Computed volume per atom, shear modulus, bulk modulus and density for crystals that contain boron

Calculated with MACE-MPA-0+D3(BJ) in MACE, the volume per atom, shear modulus, bulk modulus and density of 15 crystals that contain boron are summarized in the following table.

| crystal | structure | volume per atom (Å³) | shear modulus (GPa) | bulk modulus (GPa) | density (g/cm³) |
|---|---|---|---|---|---|
| BAs | wurtzite | 13.8 | 81 | 172.93 | 5.176 |
| AlIn3B2As4P2 | C2 | 21.5 | 27 | 72.53 | 4.859 |
| Al2GaB2As5 | Imm2 | 18.7 | 39 | 90.57 | 4.612 |
| In2BP3 | Imm2 | 20.2 | 26 | 74.86 | 4.577 |
| Ga2BP3 | Imm2 | 16.9 | 45 | 89.95 | 3.987 |
| GaBP2 | P3m1 | 15.2 | 48 | 107.36 | 3.903 |
| PrSc3B4O12 | R32 | 11.1 | 42 | 143.50 | 3.807 |
| Al2B3PN4 | Imm2 | 8.7 | 117 | 213.76 | 3.308 |
| B4P3N | P-43m | 10.2 | 80 | 149.45 | 3.063 |
| GaB3PN3 | Pmm2 | 12.0 | 38 | 99.46 | 3.023 |
| SrTi2B2O7 | R32 | 15.8 | 13 | 75.03 | 2.775 |
| SrCaLi8B4O12 | P2/m | 10.3 | 33 | 80.86 | 2.591 |
| AlB3PN3 | Cm | 11.1 | 46 | 92.83 | 2.485 |
| B6PN5 | P-6m2 | 9.8 | 61 | 155.55 | 2.351 |
| LiBH8O7 | P-1 | 7.9 | 15 | 33.93 | 1.711 |

Crystals with a higher shear modulus tend to have a higher bulk modulus as well. For Ga2BP3 and GaB3PN3, the trend does not hold: the shear modulus is 45 GPa for Ga2BP3 and 38 GPa for GaB3PN3, whereas the bulk modulus is 89.95 GPa and 99.46 GPa, respectively, so the bulk modulus of Ga2BP3 is lower.